# Elastic constant C44, transverse speed of sound, elastic constant C12 and Poisson's ratio of crystals of two elements

The table lists the elastic constant C44, transverse speed of sound, elastic constant C12 and Poisson's ratio of 11 crystals of two elements, calculated with SevenNet-0 in SevenNet.

```json
[
  {"crystal": "SnSe", "structure": "rock salt", "C44 (GPa)": 9, "transverse speed of sound (km/s)": 1.815, "C12 (GPa)": 15.0, "Poisson's ratio": 0.3201},
  {"crystal": "BaSe", "structure": "rock salt", "C44 (GPa)": 15, "transverse speed of sound (km/s)": 2.020, "C12 (GPa)": 21.2, "Poisson's ratio": 0.2888},
  {"crystal": "ZrAs", "structure": "rock salt", "C44 (GPa)": 23, "transverse speed of sound (km/s)": 2.553, "C12 (GPa)": 62.1, "Poisson's ratio": 0.3468},
  {"crystal": "ScCu", "structure": "CsCl type", "C44 (GPa)": 23, "transverse speed of sound (km/s)": 1.993, "C12 (GPa)": 84.4, "Poisson's ratio": 0.3994},
  {"crystal": "VAg3", "structure": "Cu3Au type", "C44 (GPa)": 42, "transverse speed of sound (km/s)": 1.827, "C12 (GPa)": 95.1, "Poisson's ratio": 0.3719},
  {"crystal": "Y2O3", "structure": "P-3m1", "C44 (GPa)": 65, "transverse speed of sound (km/s)": 2.633, "C12 (GPa)": 137.0, "Poisson's ratio": 0.3785},
  {"crystal": "SiC", "structure": "P3m1", "C44 (GPa)": 107, "transverse speed of sound (km/s)": 6.193, "C12 (GPa)": 138.0, "Poisson's ratio": 0.2535},
  {"crystal": "Fe3Pt", "structure": "Cu3Au type", "C44 (GPa)": 73, "transverse speed of sound (km/s)": 1.599, "C12 (GPa)": 153.0, "Poisson's ratio": 0.4116},
  {"crystal": "MoP", "structure": "WC type", "C44 (GPa)": 103, "transverse speed of sound (km/s)": 3.106, "C12 (GPa)": 174.1, "Poisson's ratio": 0.3645},
  {"crystal": "SiO2", "structure": "rutile", "C44 (GPa)": 215, "transverse speed of sound (km/s)": 7.082, "C12 (GPa)": 219.2, "Poisson's ratio": 0.2264},
  {"crystal": "MnCo3", "structure": "P-6m2", "C44 (GPa)": 83, "transverse speed of sound (km/s)": 3.190, "C12 (GPa)": 240.5, "Poisson's ratio": 0.3032}
]
```

Crystals with a higher transverse speed of sound mostly have a lower Poisson's ratio. Compare Y2O3 with SnSe: the transverse speed of sound is 2.633 km/s and 1.815 km/s, so Y2O3 has the higher transverse speed of sound. The Poisson's ratio of Y2O3 (0.3785) is nevertheless higher than that of SnSe (0.3201). The same deviation also occurs for MoP and BaSe. With 3.106 km/s, MoP has the higher transverse speed of sound of the two (BaSe: 2.020 km/s), yet its Poisson's ratio of 0.3645 is higher than the 0.2888 of BaSe. The Poisson's ratio ranges from 0.2264 for SiO2 to 0.4116 for Fe3Pt.